# Calculated formation energy, density of states near the Fermi level and lattice parameter c of crystals of the CdI2 type that contain tellurium

Below are calculated values of the formation energy, density of states near the Fermi level and lattice parameter c for 13 crystals of the CdI2 type that contain tellurium. The method is rev-vdW-DF2, and the program is VASP 6.6.1.

| crystal | formation energy (eV/atom) | DOS within 0.2 eV of the Fermi level (states/eV per atom) | c (Å) |
|---|---|---|---|
| FeTe2 | −0.086 | 1.2 | 5.730 |
| VTe2 | −0.302 | 0.7 | 6.552 |
| MnTe2 | −0.189 | 0.7 | 6.024 |
| ReTe2 | 0.319 | 0.7 | 6.168 |
| IrTe2 | −0.235 | 0.6 | 5.432 |
| SnTe2 | −0.137 | 0.6 | 5.704 |
| NiTe2 | −0.240 | 0.6 | 5.256 |
| RhTe2 | −0.380 | 0.6 | 5.409 |
| CoTe2 | −0.223 | 0.5 | 5.505 |
| TiTe2 | −0.720 | 0.5 | 6.518 |
| PtTe2 | −0.376 | 0.4 | 5.244 |
| MoTe2 | −0.084 | 0.4 | 7.173 |
| HfTe2 | −0.819 | 0.3 | 6.678 |

The lattice parameter c does not follow the formation energy in any clear way in this table.